# Crystals of space group I-42m: density and formation energy

This table gives 9 crystals of space group I-42m and their density and formation energy. All values come from LDA calculations run in Quantum ESPRESSO 7.5.

```
crystal     density (g/cm³)  formation energy (eV/atom)
Zn2GeSe4               5.41                     -0.4594
InCd2AgSe4             5.94                     -0.4378
InCd2AuSe4             6.64                     -0.3776
Pt4TeS3               10.53                     -0.3273
Cu2HgSiSe4             6.52                     -0.2713
CdCu2SiTe4             6.06                     -0.0997
Cu2HgSiTe4             6.73                     -0.0493
CdAu2SiTe4             7.33                     -0.0229
Au2HgSiTe4             7.92                      0.0240
```

Most crystals with a higher density also show a higher formation energy. Pt4TeS3 and Cu2HgSiTe4 are an exception. Pt4TeS3 has the higher density (10.53 g/cm³ against 6.73 g/cm³). Yet its formation energy is lower, at -0.3273 eV/atom against -0.0493 eV/atom. InCd2AuSe4 and Cu2HgSiTe4 have nearly the same density, 6.64 g/cm³ and 6.73 g/cm³. Their formation energy differs clearly, at -0.3776 eV/atom and -0.0493 eV/atom.